I calculated the density and mean nearest-neighbour distance of 17 crystals that contain lithium with rigid-ion Morse, using LAMMPS 22 Jul 2025, and collected the results in the table below. Unlike the other columns, the mean atomic mass needs no calculation beyond the formula.

| crystal | structure | density (g/cm³) | mean nearest-neighbour distance (Å) | mean atomic mass (u) |
|---|---|---|---|---|
| Li2MnO2 | P-3m1 | 3.6 | 2.0376 | 20.2 |
| LiCrO2 | C2/m | 4.3 | 2.0331 | 22.7 |
| LiCrO2 | R-3m | 4.3 | 2.0331 | 22.7 |
| Li4ZrTiO6 | C2 | 3.8 | 1.9992 | 21.9 |
| LiZr2AlO6 | Pmm2 | 4.0 | 1.9857 | 31.2 |
| Li2O | Pnma | 2.1 | 1.9753 | 10.0 |
| Li6CoO4 | P4_2/nmc | 2.7 | 1.9726 | 15.0 |
| Li2TiO3 | Immm | 3.4 | 1.9702 | 18.3 |
| LiScO2 | P6_3/mmc | 2.7 | 1.9416 | 21.0 |
| Li2SnO3 | Cmc2_1 | 4.2 | 1.9264 | 30.1 |
| Li2Sn2O5 | Ccc2 | 3.9 | 1.9118 | 36.8 |
| Li8TiO6 | P6_3cm | 2.3 | 1.9048 | 13.3 |
| Li5AlO4 | Pmmn | 2.2 | 1.8426 | 12.6 |
| CaLi2SiO4 | I-42m | 2.9 | 1.8036 | 18.3 |
| Li4Mg2SiGeO8 | Pm | 3.0 | 1.7823 | 19.1 |
| Li2Ge2O5 | Ccc2 | 3.3 | 1.7557 | 26.6 |
| Li2Si2O5 | Ccc2 | 2.4 | 1.6619 | 16.7 |

On the whole, a higher mean atomic mass goes with a higher density in this table. Against this tendency, the density of LiScO2 (2.7 g/cm³) is lower than that of Li2TiO3 (3.4 g/cm³), although LiScO2 has a higher mean atomic mass (21.0 u against 18.3 u). Compared with Li2TiO3, LiScO2 is less dense although its atoms are heavier. Density equals the mean atomic mass divided by the volume per atom, and the volume per atom of LiScO2 is 12.9 Å³, against 8.8 Å³ for Li2TiO3. That explains it. In the series Li2Si2O5 2.4 g/cm³, Li2Ge2O5 3.3 g/cm³, Li2Sn2O5 3.9 g/cm³, only one element changes, moving down a group of the periodic table, and the density rises at every step.